Crystals of space group Cm that contain nitrogen, calculated mean nearest-neighbour distance and band gap

The table lists the mean nearest-neighbour distance and band gap of 17 crystals of space group Cm that contain nitrogen, as calculated with LDA in VASP. The mean atomic mass column is obtained from the formula alone, not from the calculations.

| crystal | mean nearest-neighbour distance (Å) | band gap (eV) | mean atomic mass (u) |
|---|---|---|---|
| ScAl2N3 | 1.91 | 3.73 | 23.49 |
| Al2Ga3BN6 | 1.78 | 3.19 | 29.83 |
| AlBN2 | 1.58 | 2.86 | 16.45 |
| ScAl4InN6 | 1.91 | 2.75 | 29.31 |
| AlGa4InN6 | 1.93 | 1.72 | 42.06 |
| Ga3InN4 | 1.95 | 1.16 | 47.50 |
| Y3Ga2In3N8 | 2.23 | 1.07 | 53.92 |
| GaInN2 | 1.98 | 0.64 | 53.14 |
| TaNb5N6 | 2.19 | 0.27 | 60.79 |
| GaB2AsN2 | 1.71 | 0.15 | 32.38 |
| TaNbN2 | 2.07 | 0.00 | 75.47 |
| TiWN | 2.05 | 0.00 | 81.90 |
| Al2B3P3N2 | 1.76 | 0.00 | 20.73 |
| Al3B3P2N4 | 1.64 | 0.00 | 19.28 |
| Ga2B3P3N2 | 1.77 | 0.00 | 29.28 |
| Al3Ga3P4N2 | 2.09 | 0.00 | 36.84 |
| Ga6SbN5 | 1.96 | 0.00 | 50.84 |

- Crystals with a higher mean atomic mass tend to have a larger mean nearest-neighbour distance as well.
- This does not hold for every pair. GaB2AsN2 has a higher mean atomic mass than ScAl2N3 (32.38 u against 23.49 u), but a smaller mean nearest-neighbour distance (1.71 Å against 1.91 Å).
- The largest mean nearest-neighbour distance in the table is found for Y3Ga2In3N8 (2.23 Å), the smallest for AlBN2 (1.58 Å).